Here 9 crystals that contain nitrogen appear with their effective electron mass and formation energy, each computed with revTPSS using VASP.

```
crystal    structure  electron mass (mₑ)  formation energy (eV/atom)
Y2ScAlN4       P-42m                0.32                     −1.3496
Sc3AlInN5        R3m                0.45                     −1.3487
Y3AlInN5         R3m                0.38                     −1.1932
Sc3In2N5      I4/mmm                0.26                     −1.1020
YAlGaN3         Imm2                0.18                     −0.9064
ScInN2          P3m1                0.17                     −0.7617
YAl2InN4        Cmmm                0.15                     −0.7011
Y2AlIn3N6         Cm                0.08                     −0.6201
Ge3N4          Fd-3m                0.17                     −0.0047
```

- Of all entries, Ge3N4 reaches the highest formation energy (−0.0047 eV/atom), while Y2ScAlN4 stays at the lowest (−1.3496 eV/atom).
- The table shows a tendency for the effective electron mass to decrease as the formation energy increases.
- Ge3N4 breaks the pattern relative to YAl2InN4. Its formation energy is higher (−0.0047 eV/atom against −0.7011 eV/atom), and still its effective electron mass is larger (0.17 mₑ against 0.15 mₑ).

Whether every one of these crystals can be made remains open, since calculations of this kind do not show it. Some exist only on paper.